Below are the electron affinity, band gap and ionisation energy of 11 films that contain cadmium. All values come from calculations with PBE in CP2K 2026.2. All crystal structures had first been relaxed with PBEsol, and the calculations start from these.

```json
[
  {"crystal": "CdTe(110)", "crystal structure": "zinc blende", "film": "13.8 Å", "electron affinity (eV)": 3.76, "band gap (eV)": 1.42, "ionisation energy (eV)": 5.186},
  {"crystal": "Mg3Cd2O5(010)", "crystal structure": "Immm", "film": "8.9 Å", "electron affinity (eV)": 3.40, "band gap (eV)": 1.64, "ionisation energy (eV)": 5.038},
  {"crystal": "SrZnCdAs2(11-20)", "crystal structure": "P3m1", "film": "6.5 Å", "electron affinity (eV)": 3.49, "band gap (eV)": 0.42, "ionisation energy (eV)": 3.915},
  {"crystal": "SrCd2As2(10-11)", "crystal structure": "P-3m1", "film": "3.4 Å", "electron affinity (eV)": 3.09, "band gap (eV)": 0.79, "ionisation energy (eV)": 3.884},
  {"crystal": "MnCdTeSe(11-20)", "crystal structure": "R3m", "film": "8.7 Å", "electron affinity (eV)": 4.15, "band gap (eV)": 0.56, "ionisation energy (eV)": 4.710},
  {"crystal": "Cd2TeSe(11-20)", "crystal structure": "P3m1", "film": "8.9 Å", "electron affinity (eV)": 3.72, "band gap (eV)": 1.64, "ionisation energy (eV)": 5.352},
  {"crystal": "ZnCdSeS(11-20)", "crystal structure": "P3m1", "film": "4.0 Å", "electron affinity (eV)": 3.51, "band gap (eV)": 2.58, "ionisation energy (eV)": 6.090},
  {"crystal": "ZnCdNF(11-20)", "crystal structure": "P3m1", "film": "6.8 Å", "electron affinity (eV)": 4.72, "band gap (eV)": 0.17, "ionisation energy (eV)": 4.895},
  {"crystal": "TaVCdO6(010)", "crystal structure": "Cm", "film": "5.5 Å", "electron affinity (eV)": 5.28, "band gap (eV)": 1.99, "ionisation energy (eV)": 7.263},
  {"crystal": "MgZnCdO3(010)", "crystal structure": "Cm", "film": "10.0 Å", "electron affinity (eV)": 4.36, "band gap (eV)": 1.28, "ionisation energy (eV)": 5.643},
  {"crystal": "Cd5Te2SeS2(11-20)", "crystal structure": "R3m", "film": "6.5 Å", "electron affinity (eV)": 3.72, "band gap (eV)": 1.59, "ionisation energy (eV)": 5.317}
]
```

The ionisation energy mostly follows the band gap: crystals with a larger band gap generally show a higher ionisation energy. Not every pair follows the tendency. Mg3Cd2O5(010) has the larger band gap (1.64 eV, compared with 1.28 eV for MgZnCdO3(010)), yet its ionisation energy is lower (5.038 eV, compared with 5.643 eV).